**Mean nearest-neighbour distance and formation energy computed for a set of crystals that contain caesium**

The table lists the mean nearest-neighbour distance and formation energy of 13 crystals that contain caesium, calculated with SevenNet-l3i5 in SevenNet 0.13.0.

| crystal | structure | mean nearest-neighbour distance (Å) | formation energy (eV/atom) |
|---|---|---|---|
| Cs4TlF5 | C2/m | 2.94 | -2.4943 |
| CsHf2InO6 | P4/mmm | 2.22 | -2.4284 |
| Cs2CdCl2F2 | I4/mmm | 2.53 | -2.0531 |
| CsHgF3 | cubic perovskite | 2.53 | -2.0398 |
| CsLuSeS | P2_1/m | 2.94 | -1.7580 |
| Cs2TlBiBr6 | Fm-3m | 3.19 | -1.3237 |
| Cs2AlGaS4 | C2 | 2.64 | -1.2158 |
| Cs2GeSnI6 | P4/m | 3.25 | -1.0004 |
| CsLaTi2Te6 | P-6m2 | 2.95 | -0.8924 |
| CsAuI3 | I4/mmm | 3.00 | -0.8371 |
| CsGaTeSe | Pmm2 | 2.81 | -0.7262 |
| CsNa2Bi | Heusler | 3.57 | -0.3330 |
| Cs2Pb3Bi | R-3m | 3.65 | -0.2172 |

- The highest formation energy in the table belongs to Cs2Pb3Bi, at -0.2172 eV/atom, and the lowest to Cs4TlF5, at -2.4943 eV/atom.
- Most crystals with a higher formation energy also show a larger mean nearest-neighbour distance.
- CsGaTeSe and Cs2TlBiBr6 are one exception to this tendency: CsGaTeSe has the higher formation energy (-0.7262 eV/atom against -1.3237 eV/atom), yet its mean nearest-neighbour distance is smaller (2.81 Å against 3.19 Å).